**Computed density, formation energy and volume per atom for crystals that contain platinum**

Calculated with PBE in VASP, the density, formation energy and volume per atom of 14 crystals that contain platinum are summarized in the following table. Unlike the other columns, the mean atomic mass is obtained from the formula rather than from the calculations.

```
crystal      structure  density (g/cm³)  formation energy (eV/atom)  mean atomic mass (u)  volume per atom (Å³)
NiPdPtRu3         Pmm2           13.212                       0.170                   111                  13.9
Fe2Co3Ni2Pt        R3m           10.445                       0.036                    75                  11.9
PdPt2            P-3m1           17.778                      −0.024                   166                  15.5
Cu6PtRh          P-6m2           11.008                      −0.030                    85                  12.8
FeNi4Pd2Pt        P4mm           11.293                      −0.046                    87                  12.8
Fe3Ni4Pd4Pt       Pmm2           10.744                      −0.094                    85                  13.2
FeNiPdPt          Pmm2           12.661                      −0.128                   104                  13.6
CdPtPb           P-42m           11.727                      −0.206                   172                  24.3
CaAg2Pt3          Cmmm           11.814                      −0.348                   140                  19.7
ZrPtSi2         Pmn2_1            8.925                      −0.713                    86                  15.9
Hf2CoPt3Si4      P-4m2           11.980                      −0.730                   111                  15.4
HfPtRuSi2        I-4m2           11.280                      −0.778                   106                  15.6
SrMgPt6O8         Pm-3           11.737                      −0.956                    88                  12.5
ZrPtSi            Pnma           10.516                      −1.173                   105                  16.5
```

At 24.3 Å³, the volume per atom of CdPtPb is the largest in the table. That of Fe2Co3Ni2Pt, 11.9 Å³, is the smallest. There is a clear tendency for the volume per atom to be larger in crystals whose mean atomic mass is higher. For NiPdPtRu3 and ZrPtSi2, the trend does not hold: the mean atomic mass is 111 u for NiPdPtRu3 and 86 u for ZrPtSi2, whereas the volume per atom is 13.9 Å³ and 15.9 Å³, respectively, so the volume per atom of NiPdPtRu3 is smaller.